Density, volume per atom and effective electron mass calculated for crystals of two elements

Using VASP 6.6.1, the density, volume per atom and effective electron mass were calculated at the optB86b-vdW level for 9 crystals of two elements, and the values are summarised in the following table.

```
crystal,structure,density (g/cm³),volume per atom (Å³),electron mass (mₑ)
WTe2,P6_3/mmc,9.549,25.4,0.4
TiO2,I4_1/amd,3.849,11.5,0.6
SrSe,rock salt,4.555,30.4,0.4
SnS2,CdI2 type,4.402,23.0,0.4
CO2,Cmce,1.732,14.1,0.7
CsBr,CsCl type,4.548,38.9,0.3
TlBr,CsCl type,7.600,31.1,0.2
SiC,P6_3/mmc,2.048,16.3,0.4
ZnTe,zinc blende,5.567,28.8,0.1
```

A larger effective electron mass is, on the whole, accompanied by a smaller volume per atom. This tendency is not without exceptions. CsBr has a larger effective electron mass than ZnTe (0.3 mₑ against 0.1 mₑ), yet its volume per atom is larger (38.9 Å³ against 28.8 Å³).